Calculated electron affinity, ionisation energy and minimum direct gap for sheets that contain sulfur

The table lists the electron affinity, ionisation energy and minimum direct gap of 9 sheets that contain sulfur. We calculate all values with HSE03 in VASP 6.6.1. For the geometry, we rely on a prior relaxation with PBE+D3(BJ).

```
crystal                     form  electron affinity (eV)  ionisation energy (eV)  minimum direct gap (eV)
SnS2                    4 layers                    5.05                    7.10                    2.325
Hf2TiSnS8           single layer                    5.53                    6.82                    1.564
Bi2S3               single layer                    5.18                    6.77                    1.892
Hf2TiS6                 2 layers                    5.42                    6.53                    1.174
Al2SeS              single layer                    3.82                    6.48                    3.310
Sb2S3                   2 layers                    4.71                    6.20                    1.502
HfSeS                   2 layers                    4.96                    6.13                    2.159
MoS2       turned 180°, S over S                    4.03                    6.01                    2.220
GaInSeS                 4 layers                    4.48                    5.92                    1.491
```

The highest ionisation energy we find is that of SnS2, 7.10 eV, and the lowest ionisation energy is that of GaInSeS, 5.92 eV. As a rule, the table shows a larger electron affinity for crystals whose ionisation energy is higher.

SnS2 does not follow this trend. Its ionisation energy is higher than that of Hf2TiS6 (7.10 eV against 6.53 eV), but its electron affinity is smaller (5.05 eV against 5.42 eV). We find a further exception in Al2SeS and HfSeS. Although Al2SeS has the higher ionisation energy (6.48 eV for Al2SeS, 6.13 eV for HfSeS), its electron affinity of 3.82 eV is smaller than the 4.96 eV of HfSeS. Taking the 3 crystals that contain selenium as one group, we obtain a mean ionisation energy of 6.18 eV. The other crystals give 6.57 eV.